**Point defects in crystals that contain antimony: density of states near the Fermi level and distance to the site's neighbours**

Calculations with rev-vdW-DF2 in VASP 6.6.1 give the density of states near the Fermi level and distance to the site's neighbours of 7 point defects in crystals that contain antimony, collected in the table below.

| crystal | crystal structure | defect | DOS within 0.4 eV of the Fermi level (states/eV per atom) | mean distance to neighbours (Å) |
|---|---|---|---|---|
| BSbN2 | P3m1 | C-doped, cell of 32 atoms | 0.13 | 1.6969 |
| ZrWSb2Cl2 | P-6m2 | 25% Se | 0.61 | 2.6159 |
| Ni2SbTe2 | P6_3/mmc | 8.33% Mn | 0.56 | 2.6564 |
| GaGe2SbTe5 | P3m1 | 20% P | 0.40 | 2.7661 |
| NbSbI | P-6m2 | 12.5% Te | 0.60 | 2.7782 |
| InGe2SbTe5 | P3m1 | 5% Bi | 0.36 | 2.8830 |
| AuGe2SbTe5 | P3m1 | Cd-doped, cell of 36 atoms | 0.50 | 3.0654 |

ZrWSb2Cl2 with 25% Se tops the list for density of states near the Fermi level with 0.61 states/eV per atom, while C-doped BSbN2 comes last with 0.13 states/eV per atom. No clear pattern links density of states near the Fermi level and distance to the site's neighbours among these crystals.